The table lists the calculated volume per atom and density of 19 crystals that contain titanium, obtained at the PBEsol level with the unnamed code.

```
crystal               volume per atom (Å³)  density (g/cm³)
ZrTi2WGe4 (I-4m2)                   17.388            7.894
Ti2Ni (antifluorite)                16.033            5.331
Ti3Ir (Pm-3n)                       15.216            9.162
ZrTiCo2As2 (P-4m2)                  15.105            7.453
Hf2TiTaSi8 (Pm)                     15.064            7.445
ZrTiMo2Si8 (Pm)                     14.550            5.285
Ti6AlInC2 (P4/mmm)                  14.486            5.193
TiNbSi3Ge (C2)                      14.482            5.689
Ti2Al2RhIrRu2 (I4mm)                13.774            9.749
TiCo2Sn (Heusler)                   13.543            8.719
Ca2ZrTiO6 (P4/mmm)                  12.544            4.173
MgTiO3 (P4mm)                       12.240            3.261
SrTi2SnO6 (Amm2)                    12.123            5.452
Ca2TiNbO6 (P4/mmm)                  12.028            4.375
TiWN (I4_1md)                       11.726           11.598
TiTaO4 (Cmmm)                       11.075            7.317
Hf3TiO8 (Amm2)                      10.666            9.229
TiB (Pnma)                          10.398            4.686
TiW2CN2 (P-6m2)                      9.919           12.711
```

At one end of the range was ZrTi2WGe4, with a volume per atom of 17.388 Å³. At the other was TiW2CN2, with 9.919 Å³. Knowing the density of a crystal here said little about its volume per atom.

Density was worked out as mean atomic mass divided by volume per atom. The factor 1.6605 turned a result in u per Å³ into g/cm³. The density hardly separated ZrTiCo2As2 from TiTaO4 (7.453 g/cm³ against 7.317 g/cm³). The volume per atom did, at 15.105 Å³ against 11.075 Å³.